The bulk modulus and elastic constant C13 of crystals that contain aluminium

Here we collect 9 crystals that contain aluminium and list their bulk modulus and elastic constant C13. All values were calculated with EAM, using LAMMPS 22 Jul 2025.

```
crystal              bulk modulus (GPa)  C13 (GPa)
AlFeNi6 (P4/mmm)                  141.0        119
Al2Cu (I4/mcm)                    134.2         96
AlCuPt2 (P3m1)                    160.5        109
Zr3Al3NiCu2 (P-62m)               119.5        107
AlCoAg (P3m1)                     132.9         91
TiAlAg (P3m1)                      85.5         58
AlAg8 (I4/mmm)                     99.9         89
Al5Ni (R-3c)                      103.2         69
AlPd7 (I4/mmm)                    168.9        151
```

If we sort the table by bulk modulus, AlPd7 comes out on top with 168.9 GPa and TiAlAg at the bottom with 85.5 GPa. As a rule, the crystals with a higher elastic constant C13 also have a higher bulk modulus, though the rule is not strict.

A counterexample is AlFeNi6, which has a higher elastic constant C13 than AlCuPt2 (119 GPa against 109 GPa) and still a bulk modulus that is lower (141.0 GPa against 160.5 GPa). It helps to group the crystals. Those that contain silver, 3 in all, have a mean bulk modulus of 106.1 GPa, while the others come to 137.9 GPa. Take AlCuPt2 and Zr3Al3NiCu2. Their elastic constants C13 are close, 109 GPa and 107 GPa, while their bulk moduli are clearly apart, 160.5 GPa and 119.5 GPa.